# Volume per atom, density, formation energy and net spin moment per atom across a set of crystals of space group I4/mmm

For 9 crystals of space group I4/mmm, the table gives volume per atom, density, formation energy and net spin moment per atom as calculated with r2SCAN in the unnamed plane-wave code.

```json
[
  {"crystal": "NiPt2", "volume per atom (Å³)": 13.88, "density (g/cm³)": 17.906, "formation energy (eV/atom)": -0.124, "net moment per atom (μB)": 0.58},
  {"crystal": "Fe2PdPt5", "volume per atom (Å³)": 14.65, "density (g/cm³)": 16.911, "formation energy (eV/atom)": -0.278, "net moment per atom (μB)": 1.18},
  {"crystal": "FePd4Pt3", "volume per atom (Å³)": 14.82, "density (g/cm³)": 14.945, "formation energy (eV/atom)": -0.128, "net moment per atom (μB)": 0.75},
  {"crystal": "MnCoNi4Pt2Mo8", "volume per atom (Å³)": 13.52, "density (g/cm³)": 11.563, "formation energy (eV/atom)": -0.034, "net moment per atom (μB)": 0.11},
  {"crystal": "Ru2Ge3", "volume per atom (Å³)": 14.54, "density (g/cm³)": 9.593, "formation energy (eV/atom)": 0.001, "net moment per atom (μB)": 0.26},
  {"crystal": "MnCo5Pd2", "volume per atom (Å³)": 12.46, "density (g/cm³)": 9.368, "formation energy (eV/atom)": -0.040, "net moment per atom (μB)": 1.76},
  {"crystal": "Sc2Zn4FeGe2", "volume per atom (Å³)": 16.90, "density (g/cm³)": 6.031, "formation energy (eV/atom)": -0.358, "net moment per atom (μB)": 0.24},
  {"crystal": "La2MoO2", "volume per atom (Å³)": 22.94, "density (g/cm³)": 5.874, "formation energy (eV/atom)": -1.824, "net moment per atom (μB)": 0.82},
  {"crystal": "La2NiS4", "volume per atom (Å³)": 21.56, "density (g/cm³)": 5.113, "formation energy (eV/atom)": -1.913, "net moment per atom (μB)": 0.00}
]
```

As a rule, a higher formation energy goes with a smaller volume per atom in this table. Against the trend, the volume per atom of Ru2Ge3 (14.54 Å³) is larger than that of MnCo5Pd2 (12.46 Å³), even though the formation energy of Ru2Ge3 is higher, 0.001 eV/atom against -0.040 eV/atom.